This table holds calculated mean nearest-neighbour distance and formation energy for 17 crystals that contain lanthanum. The method was PBE, and the program was Quantum ESPRESSO.

| crystal | structure | mean nearest-neighbour distance (Å) | formation energy (eV/atom) |
|---|---|---|---|
| Li3La | Cu3Au type | 3.38 | 0.27 |
| La2GaCd | Amm2 | 3.11 | -0.39 |
| LaAl2P | P6_222 | 2.66 | -0.44 |
| LaSi2 | P6/mmm | 2.68 | -0.63 |
| La4MnFeRu2Si4 | I-42m | 2.62 | -0.64 |
| LaRhSi3 | I4mm | 2.55 | -0.84 |
| La4ZnHgSe8 | I-4 | 2.73 | -1.50 |
| LaSbSe2O | P4/nmm | 2.57 | -1.68 |
| KLaTeS | R3m | 3.12 | -1.69 |
| La2Se2S | P-6m2 | 2.93 | -1.81 |
| LaAgO2 | P-6m2 | 2.41 | -1.96 |
| LaAuO2 | R-3m | 2.13 | -2.20 |
| LaGaO3 | R-3c | 2.09 | -2.65 |
| La2YTi3O9 | P-3m1 | 2.12 | -3.10 |
| NaLaHf2O6 | I-42m | 2.18 | -3.25 |
| LaYO3 | P3m1 | 2.33 | -3.42 |
| La3YZr4O14 | R-3m | 2.16 | -3.50 |

In most cases, where the formation energy is higher, the mean nearest-neighbour distance is larger. The trend fails for LaAl2P against KLaTeS. Formation energy: -0.44 eV/atom and -1.69 eV/atom. Mean nearest-neighbour distance: 2.66 Å and 3.12 Å. The mean nearest-neighbour distance of LaAl2P is smaller despite the higher formation energy.

One more exception concerns La4MnFeRu2Si4 and La2Se2S. The formation energy is -0.64 eV/atom for La4MnFeRu2Si4 and -1.81 eV/atom for La2Se2S, so it is higher for La4MnFeRu2Si4. The mean nearest-neighbour distance is 2.62 Å for La4MnFeRu2Si4 and 2.93 Å for La2Se2S. So La4MnFeRu2Si4 has the smaller mean nearest-neighbour distance here as well. Of all entries, Li3La shows the largest mean nearest-neighbour distance, 3.38 Å. At the other end is LaGaO3, with 2.09 Å.